This table lists the maximum zone-centre phonon frequency without LO shift, band gap, volume per atom and minimum optical phonon frequency of 15 crystals that contain gallium. The values were calculated with r2SCAN in the unnamed plane-wave code.

<table>
<tr><th>crystal</th><th>structure</th><th>max. phonon at Γ, no LO shift (cm⁻¹)</th><th>band gap (eV)</th><th>volume per atom (Å³)</th><th>min. optical phonon at Γ (cm⁻¹)</th></tr>
<tr><td>Al3GaO6</td><td>Cm</td><td>823</td><td>4.762</td><td>9.7</td><td>163.1</td></tr>
<tr><td>GaCuSiSe4</td><td>I-4</td><td>413</td><td>1.881</td><td>23.3</td><td>73.9</td></tr>
<tr><td>YGa2N3</td><td>P3m1</td><td>718</td><td>1.718</td><td>13.5</td><td>65.0</td></tr>
<tr><td>GaInCdO4</td><td>Imma</td><td>650</td><td>1.714</td><td>12.6</td><td>99.2</td></tr>
<tr><td>Ga4As3P</td><td>Amm2</td><td>345</td><td>1.230</td><td>22.1</td><td>65.4</td></tr>
<tr><td>GaAgO2</td><td>R-3m</td><td>670</td><td>1.095</td><td>12.0</td><td>80.5</td></tr>
<tr><td>Ga2Se3</td><td>Imm2</td><td>280</td><td>1.067</td><td>25.3</td><td>52.2</td></tr>
<tr><td>Y2Sc3GaN6</td><td>C2/m</td><td>626</td><td>0.827</td><td>12.2</td><td>-75.6</td></tr>
<tr><td>AlGa4Sb5</td><td>R3m</td><td>325</td><td>0.539</td><td>29.0</td><td>34.7</td></tr>
<tr><td>Ga2CS</td><td>P6_3/mmc</td><td>500</td><td>0.000</td><td>13.1</td><td>-33.7</td></tr>
<tr><td>NbGa3</td><td>I4/mmm</td><td>249</td><td>0.000</td><td>15.7</td><td>86.1</td></tr>
<tr><td>GaAuPdSb</td><td>P3m1</td><td>181</td><td>0.000</td><td>19.8</td><td>61.3</td></tr>
<tr><td>Ga4Sb3As</td><td>P3m1</td><td>250</td><td>0.000</td><td>27.3</td><td>39.6</td></tr>
<tr><td>GaIn2AsN2</td><td>Imm2</td><td>571</td><td>0.000</td><td>17.5</td><td>92.7</td></tr>
<tr><td>BaAlGa</td><td>P-6m2</td><td>260</td><td>0.000</td><td>30.0</td><td>86.8</td></tr>
</table>

The largest volume per atom in the table belongs to BaAlGa (30.0 Å³). The smallest volume per atom belongs to Al3GaO6 (9.7 Å³). Crystals with a larger volume per atom tend to have a lower maximum zone-centre phonon frequency without LO shift. This is a general trend and not a strict rule.

Comparing AlGa4Sb5 and GaAuPdSb shows an exception. The volume per atom is larger for AlGa4Sb5 (29.0 Å³) than for GaAuPdSb (19.8 Å³). The maximum zone-centre phonon frequency without LO shift, however, is higher for AlGa4Sb5 (325 cm⁻¹) than for GaAuPdSb (181 cm⁻¹). The tendency also fails for GaCuSiSe4 and NbGa3. GaCuSiSe4 has a volume per atom of 23.3 Å³, while NbGa3 has 15.7 Å³. So GaCuSiSe4 has the larger volume per atom. Its maximum zone-centre phonon frequency without LO shift is higher, though, with 413 cm⁻¹ against 249 cm⁻¹ for NbGa3. The mean volume per atom differs between two groups. It is 11.4 Å³ for the 3 crystals that contain oxygen. It is 20.7 Å³ for the others.

A negative entry in this table should be read as an imaginary frequency. If a structure has an imaginary frequency, it is not stable in this form.